**Calculated Fermi velocity and volume per atom of crystals that contain nitrogen**

Using VASP with PBE+D3(BJ), we calculated the Fermi velocity and volume per atom of 8 crystals that contain nitrogen. Here are the numbers. We list the mean atomic mass for reference. It is taken from the formula rather than computed.

```
crystal         mean Fermi velocity (×10⁵ m/s)  volume per atom (Å³)  mean atomic mass (u)
InBBiN (Cm)                               6.80                 18.94                 87.15
AuBiNF (P3m1)                             5.79                 18.70                109.74
InBAsN (Cm)                               4.88                 17.07                 53.64
AlAsPN (P-6m2)                            3.96                 16.20                 36.72
InN (WC type)                             3.95                 13.23                 64.41
CrN (I4/mmm)                              3.18                  9.29                 33.00
ZnNiBrN (R3m)                             2.44                 13.80                 54.50
InCuNF (R3m)                              1.92                 12.98                 52.84
```

The Fermi velocity and the volume per atom mostly move together here. A crystal with a higher Fermi velocity usually also has a larger volume per atom. For InN against ZnNiBrN it works the other way: the higher Fermi velocity belongs to InN (3.95 ×10⁵ m/s against 2.44 ×10⁵ m/s), but the volume per atom of InN is smaller (13.23 Å³ against 13.80 Å³). The Fermi velocity is highest for InBBiN (6.80 ×10⁵ m/s) and lowest for InCuNF (1.92 ×10⁵ m/s).